For 6 point defects in crystals that contain carbon, the change in volume per atom, distance to the site's neighbours and density of states near the Fermi level given here were obtained from calculations with MS2, performed in VASP 6.6.1.

\begin{tabular}{lrrrrr}
\hline
crystal & crystal structure & defect & change in volume (\%) & mean distance to neighbours (Å) & DOS within 0.4 eV of the Fermi level (states/eV per atom) \\
\hline
Hf5CN4 & Immm & 25\% Cl & 31.264 & 3.00 & 0.39 \\
Ti2AlC & P6\_3/mmc & 25\% Sn & 1.721 & 3.00 & 0.39 \\
ZrNb5CN5 & P3m1 & 20\% O & 0.550 & 2.32 & 0.27 \\
TaNbCN & Pm & 25\% O & -0.596 & 2.27 & 0.35 \\
TaC & rock salt & Mo-doped, cell of 32 atoms & -0.356 & 2.23 & 0.32 \\
TaSiC2 & P6\_3mc & 12.5\% N & -1.181 & 1.96 & 0.30 \\
\hline
\end{tabular}

The values of the change in volume per atom span the interval between -1.181 %, found for TaSiC2 with 12.5% N, and 31.264 %, found for Hf5CN4 with 25% Cl. The distance to the site's neighbours and the change in volume per atom vary largely in the same direction: a larger distance to the site's neighbours usually coincides with a larger change in volume per atom.

TaNbCN with 25% O and Mo-doped TaC do not follow the tendency. The distance to the site's neighbours is 2.27 Å for TaNbCN with 25% O and 2.23 Å for Mo-doped TaC, so larger for TaNbCN with 25% O, while the change in volume per atom of TaNbCN with 25% O (-0.596 %) is smaller than that of Mo-doped TaC (-0.356 %). The 3 crystals that contain tantalum have a mean change in volume per atom of -0.711 %, while the remaining crystals have a mean of 11.178 %.